**Young's modulus and elastic constant C11 for a set of crystals that contain yttrium**

This table gathers calculated values of Young's modulus and elastic constant C11 for 15 crystals that contain yttrium. The calculations used SevenNet-l3i5 and were run in SevenNet.

```json
[
  {"crystal": "YSc2N3", "structure": "P-3m1", "Young's modulus (GPa)": 296, "C11 (GPa)": 336},
  {"crystal": "Y2Sc3N5", "structure": "R-3m", "Young's modulus (GPa)": 290, "C11 (GPa)": 333},
  {"crystal": "YScN2", "structure": "P4/mmm", "Young's modulus (GPa)": 286, "C11 (GPa)": 332},
  {"crystal": "Y2ScInN4", "structure": "R3m", "Young's modulus (GPa)": 228, "C11 (GPa)": 309},
  {"crystal": "YInN2", "structure": "R-3m", "Young's modulus (GPa)": 198, "C11 (GPa)": 292},
  {"crystal": "YAlIn2O6", "structure": "R3", "Young's modulus (GPa)": 175, "C11 (GPa)": 281},
  {"crystal": "LuY2ScO6", "structure": "R3", "Young's modulus (GPa)": 168, "C11 (GPa)": 254},
  {"crystal": "YIn2BiO6", "structure": "P-3m1", "Young's modulus (GPa)": 130, "C11 (GPa)": 202},
  {"crystal": "Y2CdSiO6", "structure": "R-3", "Young's modulus (GPa)": 128, "C11 (GPa)": 254},
  {"crystal": "Lu2YF9", "structure": "P-3m1", "Young's modulus (GPa)": 115, "C11 (GPa)": 164},
  {"crystal": "YGaN2", "structure": "P3m1", "Young's modulus (GPa)": 87, "C11 (GPa)": 172},
  {"crystal": "YMg4NbO8", "structure": "I-4", "Young's modulus (GPa)": 72, "C11 (GPa)": 105},
  {"crystal": "GdYTe2", "structure": "P-6m2", "Young's modulus (GPa)": 65, "C11 (GPa)": 75},
  {"crystal": "Y6SnPb", "structure": "P4/mmm", "Young's modulus (GPa)": 35, "C11 (GPa)": 50},
  {"crystal": "Y6O", "structure": "P-31m", "Young's modulus (GPa)": 22, "C11 (GPa)": 60}
]
```

As a general tendency, the elastic constant C11 is higher in crystals whose Young's modulus is higher. The trend does not hold for YIn2BiO6 and Y2CdSiO6. Although YIn2BiO6 has the higher Young's modulus (130 GPa versus 128 GPa), its elastic constant C11 of 202 GPa is lower than the 254 GPa of Y2CdSiO6. For the 5 crystals that contain scandium, the elastic constant C11 averages 313 GPa. The other crystals average 166 GPa. YSc2N3 shows the highest elastic constant C11 in the table, at 336 GPa, while Y6SnPb shows the lowest, at 50 GPa.